The table gives the density of states near the Fermi level and work function of 8 films with (10-10) faces that contain tin, all of which I computed at the PBE level using CP2K. All structures were relaxed with PBEsol prior to the calculations reported here.

\begin{tabular}{lrrrr}
\hline
crystal & crystal structure & film & DOS within 0.2 eV of the Fermi level (states/eV per atom) & work function (eV) \\
\hline
Al4Ga5Sn(10-10) & – & 8 Å, Sn at the surface & 0.385 & 3.99 \\
Ni6Cu2AuSn3(10-10) & P-3m1 & 10.9 Å & 0.629 & 4.60 \\
CoSn(10-10) & P6/mmm & 6.0 Å & 1.052 & 4.29 \\
CuAu2Sn3(10-10) & P-3m1 & 7.4 Å & 0.560 & 4.19 \\
ZnNiSn2(10-10) & P-3m1 & 10.8 Å & 0.444 & 4.30 \\
Cu3AuSn4(10-10) & P-3m1 & 7.2 Å & 0.518 & 4.24 \\
GeSn2C(10-10) & P6\_3mc & 16.9 Å & 0.410 & 4.70 \\
Al2NiCu2Sn(10-10) & – & 7 Å, Sn at the surface & 0.306 & 4.34 \\
\hline
\end{tabular}

I find no clear relation between the work function and the density of states near the Fermi level in this set.